Calculated bulk modulus, minimum optical phonon frequency, transverse speed of sound and elastic constant C33: crystals of four elements

The table lists bulk modulus, minimum optical phonon frequency, transverse speed of sound and elastic constant C33 for 11 crystals of four elements, calculated with PET-OMat-S in UPET.

| crystal | bulk modulus (GPa) | min. optical phonon at Γ (cm⁻¹) | transverse speed of sound (km/s) | C33 (GPa) |
|---|---|---|---|---|
| AlPbAsSe (P4/mmm) | 55.95 | -112.2 | 2.07 | 122.05 |
| Mg2Cd3SeS4 (R3m) | 51.79 | 29.8 | 2.15 | 87.07 |
| Mg4CdSe3S2 (I-4m2) | 48.12 | 43.3 | 2.27 | 58.59 |
| Mg2ZnCdO4 (P3m1) | 109.27 | 59.8 | 2.91 | 172.16 |
| Mg2GaCuSe4 (I-42m) | 51.69 | 66.7 | 2.26 | 72.07 |
| Ti2Ta2VN5 (I4mm) | 286.08 | 67.2 | 3.68 | 494.80 |
| NbCrAlC (P6_3mc) | 155.42 | 85.9 | 4.25 | 253.86 |
| HfVWC2 (R3m) | 232.65 | 94.2 | 3.29 | 429.18 |
| Sr2NbAlO6 (P4/mmm) | 163.30 | 95.0 | 4.49 | 271.62 |
| Li2NbBiO6 (R3) | 103.53 | 142.6 | 3.30 | 205.03 |
| TiNbCr2N2 (P4mm) | 258.43 | 154.4 | 4.58 | 459.91 |

In most cases, the higher the transverse speed of sound, the higher the minimum optical phonon frequency. Ti2Ta2VN5 and HfVWC2 depart from this. The transverse speed of sound of Ti2Ta2VN5 is higher (3.68 km/s against 3.29 km/s), but its minimum optical phonon frequency is lower (67.2 cm⁻¹ against 94.2 cm⁻¹). The highest minimum optical phonon frequency belongs to TiNbCr2N2, at 154.4 cm⁻¹. The lowest belongs to AlPbAsSe, at -112.2 cm⁻¹. Where the table gives a negative phonon frequency, that frequency is imaginary, and the structure is not stable in this configuration. These calculations do not show whether all of these crystals can be made. Some exist only on paper.